Calculations with PBEsol in GPAW gave the maximum zone-centre phonon frequency without LO shift and lattice parameter a listed here for 8 crystals of space group R-3c that contain oxygen.

```
crystal  max. phonon at Γ, no LO shift (cm⁻¹)   a (Å)
In2O3                                   585.8  5.5072
ZnSiO3                                 1023.5  5.0290
CdGeO3                                  739.3  5.2743
YAlO3                                   765.4  5.2652
CdCO3                                  1370.7  4.9406
Y2O3                                    574.9  5.7431
Al2O3                                   732.4  4.7918
ZnCO3                                  1386.7  4.6562
```

On the whole, the lattice parameter a fell as the maximum zone-centre phonon frequency without LO shift rose, though not in every case. ZnSiO3 and Al2O3 went against this. ZnSiO3 had the higher maximum zone-centre phonon frequency without LO shift, 1023.5 cm⁻¹ against 732.4 cm⁻¹, but its lattice parameter a, 5.0290 Å, was larger than the 4.7918 Å of Al2O3. Y2O3 had the largest lattice parameter a, 5.7431 Å, and ZnCO3 the smallest, 4.6562 Å.